This data set contains 13 point defects in crystals that contain copper. For each, UPET with PET-OMat-S provides the calculated change in volume per atom and distance to the site's neighbours.

| crystal | crystal structure | defect | change in volume (%) | mean distance to neighbours (Å) |
|---|---|---|---|---|
| CrCuS2 | R3m | As-doped, cell of 28 atoms | 0.73 | 2.39 |
| CoCu2AuSn4 | P3m1 | 25% In | 0.50 | 2.73 |
| SrCuP | P6_3/mmc | 12.5% Cd | 3.01 | 2.54 |
| NiCu9 | P-6m2 | 3.7% Ag | 1.81 | 2.61 |
| BeCu3O4 | P3m1 | 25% N | 2.17 | 1.89 |
| Cu2HgGeS4 | I-42m | In-doped, +1.5% biaxial strain in the (001) plane, cell of 32 atoms | 0.39 | 2.55 |
| YCuAsP | P4/nmm | Zr-doped, cell of 32 atoms | −1.37 | 2.97 |
| BaCu3O4 | Cmmm | Ag-doped, cell of 32 atoms | 1.46 | 2.12 |
| GaInCu2Se4 | I-4 | Si-doped, cell of 32 atoms | −0.13 | 2.37 |
| Cu4SbAs | P4mm | Ge-doped, cell of 24 atoms | −0.34 | 2.67 |
| GaCuSe2 | I-42d | B-doped, cell of 32 atoms | −0.40 | 2.11 |
| Cu | fcc | Ga-doped, cell of 27 atoms | 1.03 | 2.58 |
| Cu3Sn | P6_3/mmc | 8.33% Pt | 1.48 | 2.76 |

Zr-doped YCuAsP shows the smallest change in volume per atom (−1.37 %), while SrCuP with 12.5% Cd shows the largest (3.01 %). Knowing the change in volume per atom of a crystal here tells little about its distance to the site's neighbours. The change in volume per atom hardly separates Ag-doped BaCu3O4 (1.46 %) from Cu3Sn with 8.33% Pt (1.48 %), yet their distances to the site's neighbours differ clearly, at 2.12 Å and 2.76 Å.